For 7 films that contain barium the calculated band gap, surface energy and electron affinity are given below. The calculations used PBEsol and were run in GPAW.

```
crystal           crystal structure    film  band gap (eV)  surface energy (J/m²)  electron affinity (eV)
BaTlSiH(11-20)                 P3m1   4.5 Å           0.22                  0.779                   3.347
BaSrZnAs2(11-20)               P3m1   4.4 Å           0.26                  0.582                   2.776
BaHfN2(11-20)                   R3m   9.1 Å           0.45                  0.790                   2.458
BaAgAs(11-20)              P6_3/mmc   4.6 Å           0.81                  0.752                   2.634
BaAl2Te4(100)                  I422  16.9 Å           1.67                  0.218                   3.727
BaPbS2(11-20)                  R-3m   8.7 Å           1.92                  0.448                   2.070
BaCl2(010)                     Pnma   9.4 Å           5.02                  0.291                   1.650
```

BaHfN2(11-20) has the highest surface energy here, at 0.790 J/m², and BaAl2Te4(100) the lowest, at 0.218 J/m². Broadly, a larger band gap comes with a lower surface energy in this table, although the pattern is not strict. The tendency does not hold for BaHfN2(11-20) and BaTlSiH(11-20). Although BaHfN2(11-20) has the larger band gap, 0.45 eV compared with 0.22 eV, its surface energy of 0.790 J/m² is higher than the 0.779 J/m² of BaTlSiH(11-20).